This entry recorded the maximum shift of a host atom, defect formation energy and outward shift of the neighbours of 13 lanthanum vacancies. All values were calculated at the PBEsol level with VASP.

```
crystal,crystal structure,defect,max. shift of a host atom (Å),defect formation energy (eV),mean outward shift of neighbours (Å)
La2O3,Ia-3,"La vacancy (site 1 of 2), cell of 39 atoms",0.51,13.09,0.42
LaAl2BiO6,I-42m,"La vacancy, cell of 39 atoms",0.17,12.59,0.10
LaTlSe2,R-3m,"La vacancy, cell of 27 atoms",0.28,7.39,0.28
La4B2N5,C2/m,"La vacancy (10-fold site), cell of 32 atoms",0.29,5.31,0.18
LaLuCO,R3m,"La vacancy, cell of 27 atoms",0.19,4.94,0.17
LaAgSb2,P4/nmm,"La vacancy, cell of 31 atoms",0.05,4.85,-0.04
LaNi2B2C,I4/mmm,"La vacancy, cell of 29 atoms",0.06,4.82,0.01
LaCuSb2,P4/nmm,"La vacancy, cell of 31 atoms",0.19,4.40,-0.07
LaZnPd2,P6_3/mmc,"La vacancy, cell of 31 atoms",0.39,3.99,-0.07
LaInPt4,I-4m2,"La vacancy, +1% biaxial strain in the (001) plane, cell of 23 atoms",0.75,3.60,-0.18
LaCu2,P6/mmm,"La vacancy, cell of 35 atoms",0.06,3.53,-0.03
La5Sb3,P6_3/mcm,"La vacancy (5-fold site), cell of 31 atoms",0.15,2.46,0.10
La2Sb,I4/mmm,"La vacancy (8-fold site), cell of 29 atoms",0.61,-0.72,-0.20
```

The table showed a tendency for crystals of higher defect formation energy to have a larger outward shift of the neighbours. An exception was the La vacancy in LaCuSb2: its defect formation energy of 4.40 eV was higher than the 2.46 eV of the La vacancy in La5Sb3, yet its outward shift of the neighbours, −0.07 Å, was smaller than that of the La vacancy in La5Sb3, 0.10 Å.